For 14 crystals of three elements we calculated the Young's modulus, bulk modulus and volume per atom with r2SCAN in the unnamed plane-wave code, and the results are in the table below.

| crystal | structure | Young's modulus (GPa) | bulk modulus (GPa) | volume per atom (Å³) |
|---|---|---|---|---|
| CsPbBr3 | cubic perovskite | 24 | 21.22 | 41.8 |
| KMgBi | P4/nmm | 36 | 22.26 | 33.7 |
| AgInTe2 | I-42d | 38 | 41.57 | 34.1 |
| CdSn4Se5 | I4/m | 61 | 48.43 | 26.6 |
| Cu3AsS4 | I-42m | 93 | 82.13 | 18.1 |
| MgFeF4 | Cmmm | 99 | 109.94 | 11.5 |
| Al5InP6 | P31m | 120 | 86.48 | 21.3 |
| Sc4AlRu3 | Im-3m | 159 | 133.98 | 17.0 |
| Ga2PN | P3m1 | 161 | 116.31 | 15.6 |
| LuWO4 | Cmmm | 222 | 206.79 | 12.5 |
| TiCo2Si2 | I4/mmm | 264 | 195.74 | 12.6 |
| MoSiC2 | P6_3mc | 283 | 223.65 | 11.6 |
| TiCo6W | P-6m2 | 368 | 274.74 | 11.2 |
| TaCo6W | P-6m2 | 382 | 291.89 | 11.4 |

The largest volume per atom in the table belongs to CsPbBr3 (41.8 Å³), the smallest volume per atom to TiCo6W (11.2 Å³). There is a rough trend that the bulk modulus is lower where the volume per atom is larger. TiCo2Si2 and MgFeF4 do not follow this. The volume per atom of TiCo2Si2 is larger (12.6 Å³ versus 11.5 Å³), but its bulk modulus of 195.74 GPa is higher than the 109.94 GPa of MgFeF4. For MgFeF4 and MoSiC2 the volume per atom is nearly the same (11.5 Å³ vs. 11.6 Å³), but the bulk modulus differs noticeably (109.94 GPa vs. 223.65 GPa).